For 15 films with (110) faces we calculated the band gap and ionisation energy with SCAN in VASP, and the table collects the results. The crystal structures were relaxed beforehand with PBEsol, and these calculations start from those structures.

\begin{tabular}{lrrrr}
\hline
crystal & crystal structure & film & band gap (eV) & ionisation energy (eV) \\
\hline
SnSe(110) & rock salt & 8.4 Å & 0.856 & 4.7 \\
ZnSe(110) & zinc blende & 10.0 Å & 2.290 & 5.9 \\
ZnTe(110) & zinc blende & 8.6 Å & 2.191 & 5.4 \\
AlN(110) & rock salt & 7.2 Å & 1.071 & 4.7 \\
InSb(110) & zinc blende & 13.9 Å & 0.585 & 4.6 \\
Al3Sb2P(110) & Cmc2\_1 & 12.5 Å & 1.470 & 5.4 \\
Zn5Te2S3(110) & – & 10 Å, Te at the surface & 1.510 & 4.7 \\
MgWO4(110) & I4\_1/amd & 4.8 Å & 3.986 & 7.7 \\
ScInN2(110) & P4/mmm & 11.4 Å & 0.340 & 3.9 \\
Sc2AlGaN4(110) & P4/mmm & 6.5 Å & 0.602 & 3.9 \\
GaSb(110) & zinc blende & 10.8 Å & 0.493 & 4.6 \\
AlSb(110) & zinc blende & 17.4 Å & 0.781 & 5.0 \\
CsI(110) & rock salt & 13.5 Å & 4.104 & 5.4 \\
SrSnS2(110) & – & 8 Å, Sn at the surface & 1.224 & 5.4 \\
SrS(110) & – & 8 Å, Sr at the surface & 2.755 & 4.4 \\
\hline
\end{tabular}

Roughly speaking, the crystals that have the larger band gap are also the ones with the higher ionisation energy, though there are exceptions. One pair that breaks the pattern is SrS(110) and AlSb(110). The band gap of SrS(110) is 2.755 eV and that of AlSb(110) is 0.781 eV, yet the ionisation energy of SrS(110), 4.4 eV, is lower than the 5.0 eV of AlSb(110). For the 3 crystals that contain nitrogen, the band gap averages 0.671 eV, compared with 1.854 eV for the remaining ones. If you scan the band gap column, the top value belongs to CsI(110) with 4.104 eV and the bottom value to ScInN2(110) with 0.340 eV.